This table collects calculated volume per atom and density for 13 crystals of space group Amm2 that contain oxygen, obtained with rigid-ion Morse in LAMMPS 22 Jul 2025. The mean atomic mass in the table is not a calculated result but follows directly from the formula.

| crystal | mean atomic mass (u) | volume per atom (Å³) | density (g/cm³) |
|---|---|---|---|
| Ca5ZnO6 | 30 | 15.819 | 3.2 |
| Mg3ZnO4 | 25 | 12.494 | 3.4 |
| MgCo3O4 | 33 | 12.531 | 4.4 |
| ZnGeO3 | 37 | 13.979 | 4.4 |
| Mg3Zn5O8 | 33 | 12.319 | 4.4 |
| MgSiSnO5 | 31 | 11.359 | 4.6 |
| MgZr4ZnO10 | 38 | 13.771 | 4.6 |
| ZnSnO3 | 46 | 16.578 | 4.6 |
| BaCaZr2O6 | 46 | 14.444 | 5.2 |
| MgZnO2 | 30 | 9.289 | 5.4 |
| Zr3GeO8 | 40 | 10.807 | 6.1 |
| BaCaSn2O6 | 51 | 13.502 | 6.3 |
| Ba3SrSn2O8 | 62 | 16.049 | 6.4 |

- Among these crystals, the density is highest for Ba3SrSn2O8 (6.4 g/cm³) and lowest for Ca5ZnO6 (3.2 g/cm³).
- Crystals with a higher mean atomic mass mostly have a higher density as well.
- An exception is ZnGeO3, whose mean atomic mass of 37 u is higher than that of MgZnO2 (30 u), while its density, 4.4 g/cm³, is lower than that of MgZnO2, 5.4 g/cm³.
- The lower density of ZnGeO3 compared with MgZnO2 comes from the space its atoms occupy. Each atom takes up 13.979 Å³ on average, against 9.289 Å³, which more than makes up for the higher atomic mass.
- Grouping the crystals shows that the 3 which contain barium reach a mean density of 6.0 g/cm³, against 4.5 g/cm³ for the others.